## Mean nearest-neighbour distance and density calculated for crystals of space group I4/mmm

Using MACE, we computed the mean nearest-neighbour distance and density of 7 crystals of space group I4/mmm at the MACE-MPA-0 level. The results are listed in the table. Unlike the other columns, the mean atomic mass does not result from the calculations and is obtained from the formula alone.

```
crystal   mean atomic mass (u)  mean nearest-neighbour distance (Å)  density (g/cm³)
CoPb2N2                  100.3                               2.0218            9.971
CaCo2P2                   44.0                               2.3832            5.210
Co2Ir                    103.4                               2.5324           13.928
SrNi2As2                  71.0                               2.5537            6.566
Fe2Pt3                   139.4                               2.6678           16.093
Si2Sn                     58.3                               2.6829            4.883
BaMn2Bi2                 133.0                               2.9594            7.882
```

Of all entries, the density is highest for Fe2Pt3, at 16.093 g/cm³, and lowest for Si2Sn, at 4.883 g/cm³. The mean atomic mass and the density are positively correlated: where the mean atomic mass is higher, the density is usually higher too. For Si2Sn and CaCo2P2 the trend is reversed: Si2Sn has the higher mean atomic mass of the two (58.3 u against 44.0 u), while its density is lower (4.883 g/cm³ against 5.210 g/cm³). Although the atoms in Si2Sn are heavier than those in CaCo2P2, each occupies more space, 19.826 Å³ compared with 14.017 Å³. Density being mean atomic mass over volume per atom, this larger volume is what makes Si2Sn the less dense crystal.